Calculations with LDA in GPAW 26.7.0 supplied the density and volume per atom for the 7 crystals that contain palladium listed here. The column for mean atomic mass stands apart from the others, since it is obtained from the formula alone.

```
crystal	structure	mean atomic mass (u)	density (g/cm³)	volume per atom (Å³)
AuPd	P4/mmm	151.69	16.28	15.5
LuPd2Sb	Heusler	127.39	11.88	17.8
TlPd5Se	P4/mmm	116.49	12.11	16.0
NiPdSn2	Pmn2_1	100.63	9.72	17.2
CaPd5Se	P4/mmm	93.02	9.57	16.1
LaPd2Si2	I4/mmm	81.58	7.75	17.5
CaPd	CsCl type	73.25	6.08	20.0
```

The table points to an inverse tendency: the density mostly declines as the volume per atom grows. The trend fails for LuPd2Sb against CaPd5Se: LuPd2Sb leads in volume per atom (17.8 Å³ against 16.1 Å³), but its density is higher (11.88 g/cm³ against 9.57 g/cm³). It may seem surprising that LuPd2Sb is denser than CaPd5Se despite its atoms occupying more space. The explanation lies in the mass of those atoms: 127.39 u on average for LuPd2Sb, against 93.02 u for CaPd5Se. The volume per atom ranges from 15.5 Å³ for AuPd to 20.0 Å³ for CaPd.